The table below lists the minimum direct gaps of 14 crystals that contain hafnium, as calculated with PBEsol in GPAW 26.7.0. The geometries entering the workflow had already been relaxed using PBE, not the method of the property calculations. The mean atomic mass is not a calculated result. It follows directly from the chemical formula.

```
crystal           structure  minimum direct gap (eV)  mean atomic mass (u)
HfTiO4                P-4m2                     2.39                    48
SrHfO3     cubic perovskite                     3.93                    63
ZrHfPb2O6            P4/mmm                     2.27                    78
NaScHf2O6             I-42m                     3.14                    52
ZrHf2O6               P-3m1                     3.56                    60
HfTiO4                 P2/c                     2.71                    48
HfSiO4             I4_1/amd                     5.58                    45
Sr2HfTiO6            P4/mmm                     2.09                    50
HfSiGe2O8              Pmmm                     1.39                    40
HfSn3O8                P2/m                     1.29                    55
HfGeO4               I4_1/a                     4.06                    53
HfSi2O6                  C2                     5.23                    37
Hf3TiO8              P4/mmm                     1.40                    59
BaSrHf2O6              Imm2                     3.79                    68
```

Sorting the table by minimum direct gap does not bring the mean atomic mass into any recognisable order. A mean minimum direct gap of 4.07 eV is found for the 3 crystals that contain silicon, and one of 2.78 eV for the remaining crystals.

Of the crystals in the table, HfSiO4 has the largest minimum direct gap, at 5.58 eV, and HfSn3O8 the smallest minimum direct gap, at 1.29 eV. A similar minimum direct gap, 1.39 eV for HfSiGe2O8 and 1.40 eV for Hf3TiO8, does not lead to a similar mean atomic mass here: the values are 40 u and 59 u.